### A table of maximum gap near the Fermi level and defect formation energy for copper vacancies

For 9 copper vacancies, we calculate the maximum gap near the Fermi level and defect formation energy with PBEsol, running the calculations in GPAW, and collect the results in the table below.

| crystal | crystal structure | defect | max. gap near the Fermi level (eV) | defect formation energy (eV) |
|---|---|---|---|---|
| CuAuO | Cmme | Cu vacancy, cell of 23 atoms | 0.2 | 0.12 |
| InCuPI | I2_12_12_1 | Cu vacancy, cell of 31 atoms | 0.3 | 0.72 |
| Cu7AgO4 | P2/m | Cu vacancy (site 3 of 4), cell of 23 atoms | 0.5 | 0.42 |
| KCu3S2 | C2/m | Cu vacancy (10-fold site), cell of 35 atoms | 0.6 | 0.19 |
| LiIn2CuSe4 | I-4 | Cu vacancy, cell of 31 atoms | 0.7 | 0.91 |
| Cu4I3Cl | P-43m | Cu vacancy, cell of 31 atoms | 1.1 | -0.65 |
| NbCu3S4 | P-43m | Cu vacancy, cell of 31 atoms | 1.6 | 1.24 |
| LaCuO2 | R-3m | Cu vacancy, cell of 31 atoms | 2.5 | 1.54 |
| CuSnF6 | P-1 | Cu vacancy, cell of 31 atoms | 2.9 | 4.41 |

Where the defect formation energy is higher, the maximum gap near the Fermi level tends to be larger too. The trend does not hold for the Cu vacancy in InCuPI and the Cu vacancy in Cu4I3Cl. The defect formation energy of the Cu vacancy in InCuPI (0.72 eV) exceeds that of the Cu vacancy in Cu4I3Cl (-0.65 eV), while the maximum gap near the Fermi level of the Cu vacancy in InCuPI (0.3 eV) is smaller than the 1.1 eV of the Cu vacancy in Cu4I3Cl. The defect formation energy ranges from -0.65 eV for the Cu vacancy in Cu4I3Cl up to 4.41 eV for the Cu vacancy in CuSnF6. The defects are neutral, and their energies refer to atoms exchanged with the pure elements.